## Calculated density, band gap and volume per atom of crystals of space group R3m

Using CP2K with PBE+D4, we calculated the density, band gap and volume per atom of 16 crystals of space group R3m. Here are the numbers. The mean atomic mass column is derived from the formula alone and is not part of the computed results.

| crystal | mean atomic mass (u) | density (g/cm³) | band gap (eV) | volume per atom (Å³) |
|---|---|---|---|---|
| Bi2Sb2Te3Se3 | 128.1 | 7.06 | 0.2 | 30.1 |
| KBrO3 | 33.4 | 3.18 | 3.4 | 17.4 |
| SrAg4SbAs | 102.3 | 7.79 | 0.0 | 21.8 |
| BiSbSe3 | 113.5 | 6.89 | 0.0 | 27.3 |
| In2SbAs | 106.6 | 5.53 | 0.0 | 32.0 |
| AlGa2InAs4 | 72.6 | 4.95 | 0.2 | 24.4 |
| BiTe3 | 147.9 | 7.59 | 0.0 | 32.4 |
| Al2O3 | 20.4 | 3.72 | 4.2 | 9.1 |
| Mg4ZnCd3Te8 | 95.0 | 4.72 | 1.2 | 33.4 |
| Cd5Se2S3 | 81.6 | 5.07 | 0.6 | 26.7 |
| AlGaSbP | 62.4 | 4.27 | 0.3 | 24.2 |
| MgCdTe2 | 98.0 | 4.75 | 1.2 | 34.2 |
| CdSiN2 | 42.1 | 5.70 | 0.0 | 12.3 |
| In4SbAsP2 | 89.7 | 5.18 | 0.0 | 28.8 |
| ZnCdO2 | 52.4 | 6.09 | 0.0 | 14.3 |
| As2Te2O | 84.2 | 6.57 | 0.0 | 21.3 |

- Broadly speaking, the crystals whose volume per atom is larger are also the ones whose mean atomic mass is higher.
- One exception is Mg4ZnCd3Te8 compared with BiSbSe3: Mg4ZnCd3Te8 has the larger volume per atom of the two (33.4 Å³ against 27.3 Å³), yet its mean atomic mass is lower (95.0 u against 113.5 u).
- On average, the volume per atom is 15.5 Å³ for the 4 crystals that contain oxygen and 27.3 Å³ for all others.